We calculated elastic constant C33, lattice parameter a and elastic constant C11 for 6 crystals of space group P4_32_12. The method was PET-OMAD-S, and the program was UPET. The mean atomic mass column is derived from the formula alone.

\begin{tabular}{lrrrr}
\hline
crystal & C33 (GPa) & a (Å) & mean atomic mass (u) & C11 (GPa) \\
\hline
CO2 & 212 & 4.02 & 14.67 & 354.45 \\
TeO2 & 154 & 4.86 & 53.20 & 62.93 \\
SiO2 & 39 & 5.04 & 20.03 & 48.72 \\
Ba3Ge2 & 58 & 6.23 & 111.45 & 49.95 \\
SO2 & 8 & 5.89 & 21.35 & 6.65 \\
Ba3Si2 & 60 & 6.17 & 93.63 & 51.72 \\
\hline
\end{tabular}

Every crystal has the same rank for the elastic constant C11 as for the elastic constant C33. The highest elastic constant C11 belongs to CO2. The lowest belongs to SO2.